**Results for films with (0001) faces: mean nearest-neighbour distance and surface energy**

Here we collect mean nearest-neighbour distance and surface energy of 10 films with (0001) faces, each value calculated with MACE-MPA-0 using MACE.

| crystal | crystal structure | film | mean nearest-neighbour distance (Å) | surface energy (J/m²) |
|---|---|---|---|---|
| SiO2(0001) | P3_121 | 7.4 Å | 1.59 | 2.20 |
| Al2O3(0001) | R-3c | 10.9 Å | 1.81 | 1.55 |
| SnO2(0001) | P3_221 | 8.5 Å | 1.97 | 0.30 |
| Sc2O3(0001) | R-3c | 9.4 Å | 2.04 | 1.34 |
| CdSnO3(0001) | R-3 | 10.0 Å | 2.11 | 0.62 |
| Y2O3(0001) | P-3m1 | 11.8 Å | 2.29 | 0.76 |
| VSi2(0001) | P6_422 | 4.2 Å | 2.45 | 1.83 |
| Rh3W(0001) | P6_3/mmc | 10.8 Å | 2.66 | 2.25 |
| Pd2Rh(0001) | CdI2 type | 20.2 Å | 2.76 | 1.32 |
| ZnAg3(0001) | P6_3/mmc | 9.3 Å | 2.88 | 0.72 |

We find no clear link between the mean nearest-neighbour distance and the surface energy for these crystals. The surface energy is highest for Rh3W(0001) (2.25 J/m²) and lowest for SnO2(0001) (0.30 J/m²).